We report the electron affinity, minimum direct gap and ionisation energy of 9 films with (100) faces that contain oxygen, calculated at the r2SCAN level with the unnamed plane-wave code. All structures had previously been relaxed at the PBEsol level.

\begin{tabular}{lrrrrr}
\hline
crystal & crystal structure & film & electron affinity (eV) & minimum direct gap (eV) & ionisation energy (eV) \\
\hline
RuWO4(100) & P-42\_1m & 4.8 Å & 4.85 & 0.39 & 5.243 \\
Ca4Bi2O(100) & I4/mmm & 9.4 Å & 2.70 & 0.38 & 3.080 \\
HfSiO4(100) & Pmn2\_1 & 4.5 Å & 3.22 & 3.64 & 6.716 \\
TiWO4(100) & Imm2 & 8.0 Å & 3.20 & 0.41 & 3.446 \\
Mg9Zn4Sn2O15(100) & – & 13 Å, Sn at the surface & 4.26 & 1.27 & 5.200 \\
HfTiO4(100) & C2/m & 6.0 Å & 3.86 & 4.20 & 8.035 \\
Y2O3(100) & C2/m & 4.5 Å & 1.64 & 3.60 & 5.246 \\
AlGa2InO6(100) & – & 13 Å, Al at the surface & 4.21 & 2.65 & 6.854 \\
MgZn4O5(100) & I-4 & 3.6 Å & 4.74 & 1.94 & 6.559 \\
\hline
\end{tabular}

The largest minimum direct gap in the table belongs to HfTiO4(100) (4.20 eV), the smallest to Ca4Bi2O(100) (0.38 eV). Crystals with a larger minimum direct gap tend to have a higher ionisation energy as well. For HfSiO4(100) and AlGa2InO6(100), the trend is reversed: 3.64 eV against 2.65 eV in minimum direct gap, but 6.716 eV against 6.854 eV in ionisation energy, so the ionisation energy of HfSiO4(100) is lower.